**Density of states near the Fermi level, distance to the site's neighbours and change in volume per atom of point defects in crystals that contain silicon**

This table contains calculated values of density of states near the Fermi level, distance to the site's neighbours and change in volume per atom for 11 point defects in crystals that contain silicon. All calculations were done in VASP 6.6.1 using PBE.

```
crystal     crystal structure                                             defect  DOS within 0.4 eV of the Fermi level (states/eV per atom)  mean distance to neighbours (Å)  change in volume (%)
TiPdSi2                P2_1/m                                             25% Sn                                                        0.5                           2.9044                  8.12
ZrHfTi2Si4                 Pm                                             25% As                                                        0.5                           2.7077                  2.07
LaRu2Si2               I4/mmm                         Au-doped, cell of 25 atoms                                                        0.5                           2.5359                  0.41
HfIrSi2                Pmn2_1                         Ga-doped, cell of 32 atoms                                                        0.4                           2.7011                  0.40
TiSi2                    Cmcm  6.25% Ga, +1.5% biaxial strain in the (010) plane                                                        0.3                           2.6547                  0.34
NiSi2                fluorite                         Al-doped, cell of 24 atoms                                                        0.3                           2.3968                  0.07
NbWSi4                   C2/m                         Re-doped, cell of 36 atoms                                                        0.2                           2.6526                 −1.09
Hf5Si3               P6_3/mcm                                             10% Nb                                                        0.6                           3.1614                 −1.11
Zr3Ti2Si3            P6_3/mcm                          W-doped, cell of 32 atoms                                                        0.6                           3.0727                 −1.63
LaSi2                I4_1/amd                         Hf-doped, cell of 30 atoms                                                        0.5                           3.1151                 −2.70
SiGeSn2                  Pmm2                                             25% As                                                        0.3                           2.6518                 −3.06
```

The distance to the site's neighbours ranges from 2.3968 Å for Al-doped NiSi2 to 3.1614 Å for Hf5Si3 with 10% Nb. A higher density of states near the Fermi level usually goes together with a larger distance to the site's neighbours in this table. One exception is Au-doped LaRu2Si2. Its density of states near the Fermi level is higher than that of TiSi2 with 6.25% Ga (0.5 states/eV per atom against 0.3 states/eV per atom), but its distance to the site's neighbours, 2.5359 Å, is smaller than that of TiSi2 with 6.25% Ga, 2.6547 Å.